### Density and mean nearest-neighbour distance for a set of crystals that contain oxygen

We calculated the density and mean nearest-neighbour distance of 21 crystals that contain oxygen with MACE-MPA-0 in MACE and give the results in the table. The mean atomic mass is not a calculated result. It follows directly from the formula.

| crystal | mean atomic mass (u) | density (g/cm³) | mean nearest-neighbour distance (Å) |
|---|---|---|---|
| HfPbSO2 (Pmm2) | 90 | 8.321 | 2.324 |
| LaY3O6 (R-3) | 50 | 5.331 | 2.264 |
| KYHf2O6 (Fm-3m) | 58 | 6.972 | 2.223 |
| Sr7CaSn8O24 (Pm-3m) | 50 | 5.967 | 2.221 |
| Sr2ScBiO6 (R-3) | 53 | 6.080 | 2.197 |
| Ca2ScBiO6 (P4/mmm) | 43 | 4.988 | 2.190 |
| CaHfPb2O6 (P4mm) | 73 | 8.050 | 2.169 |
| SrTaNO2 (I4/mcm) | 63 | 7.818 | 2.167 |
| Sm2CuO4 (I4/mmm) | 61 | 7.606 | 2.165 |
| La2GaInO6 (R3) | 56 | 6.386 | 2.135 |
| LuScO3 (R32) | 54 | 6.962 | 2.132 |
| La3Sc2TiO9 (Cmmm) | 47 | 5.905 | 2.118 |
| NaCoO2 (P-3m1) | 28 | 4.753 | 2.072 |
| La2ScAlO6 (P2_1/c) | 45 | 6.021 | 2.049 |
| Sc2O3 (Pna2_1) | 28 | 3.626 | 2.027 |
| CoSbO4 (I-4m2) | 41 | 5.365 | 1.998 |
| PbAs2O6 (P-31m) | 50 | 6.271 | 1.954 |
| Li4NbO4 (I4/m) | 21 | 3.111 | 1.940 |
| TiGe3O8 (C2/m) | 33 | 5.479 | 1.909 |
| Si4GeSn2PbO16 (Cm) | 37 | 6.046 | 1.855 |
| CrMoO6 (P4/mmm) | 30 | 3.759 | 1.853 |

The mean nearest-neighbour distance is largest for HfPbSO2 (2.324 Å) and smallest for CrMoO6 (1.853 Å). On the whole, the mean atomic mass rises with the mean nearest-neighbour distance: where the mean nearest-neighbour distance is larger, the mean atomic mass tends to be higher too. Compare LaY3O6 and SrTaNO2: the mean nearest-neighbour distance is 2.264 Å for LaY3O6 and 2.167 Å for SrTaNO2, while the mean atomic mass is 50 u and 63 u. So here the larger mean nearest-neighbour distance goes with the lower mean atomic mass. Sr7CaSn8O24 and Sm2CuO4 also go against the trend. Sr7CaSn8O24 has the larger mean nearest-neighbour distance (2.221 Å against 2.165 Å), yet its mean atomic mass is lower (50 u against 61 u). A similar mean nearest-neighbour distance does not mean a similar mean atomic mass: PbAs2O6 and Li4NbO4 have mean nearest-neighbour distances of 1.954 Å and 1.940 Å but mean atomic masses of 50 u and 21 u.